## Films that contain antimony: minimum direct gap and electron affinity

We calculated minimum direct gap and electron affinity for 13 films that contain antimony. All values come from r2SCAN calculations carried out in VASP. Structural relaxation was carried out in advance with PBE, and the values were calculated for those structures.

```
crystal             crystal structure                    film  minimum direct gap (eV)  electron affinity (eV)
PtSb2(001)                       Pa-3                  13.1 Å                     0.25                   4.650
Al2Ga2InSb5(11-20)                R3m                   6.7 Å                     0.56                   4.624
GaIn2Sb2As(010)                  Imm2                  13.5 Å                     0.18                   4.461
Al3SbAs2(11-20)                  P3m1                   8.3 Å                     1.46                   4.152
GaSb(110)                 zinc blende                  17.6 Å                     0.66                   4.071
GaIn3Sb4(010)                      Cm                  11.6 Å                     0.73                   4.018
In5Sb4As(100)                   I-4m2                   4.7 Å                     1.03                   4.002
In2SbAs(11-20)                   P3m1                   9.0 Å                     1.16                   3.968
InSb(110)                           –  9 Å, Sb at the surface                     1.00                   3.848
GaAlSb2(11-20)                    R3m                   4.4 Å                     1.63                   3.800
AlIn2Sb2As(11-20)                P3m1                   4.5 Å                     1.67                   3.715
AlInSbP(11-20)                   P3m1                   4.3 Å                     2.10                   3.629
CaZn2Sb2(10-11)                 P-3m1                   6.9 Å                     1.09                   3.623
```

On the whole, electron affinity and minimum direct gap move in opposite directions here: where the electron affinity is larger, the minimum direct gap is mostly smaller. A departure from this pattern is seen for Al3SbAs2(11-20) and InSb(110). Their electron affinities are 4.152 eV and 3.848 eV, so Al3SbAs2(11-20) has the larger electron affinity, but the minimum direct gaps are 1.46 eV and 1.00 eV, so the minimum direct gap of Al3SbAs2(11-20) is larger. For AlInSbP(11-20) and CaZn2Sb2(10-11), the electron affinity is nearly equal (3.629 eV against 3.623 eV), whereas the minimum direct gap differs markedly (2.10 eV against 1.09 eV). In electron affinity, the table spans from CaZn2Sb2(10-11), at 3.623 eV, up to PtSb2(001), at 4.650 eV.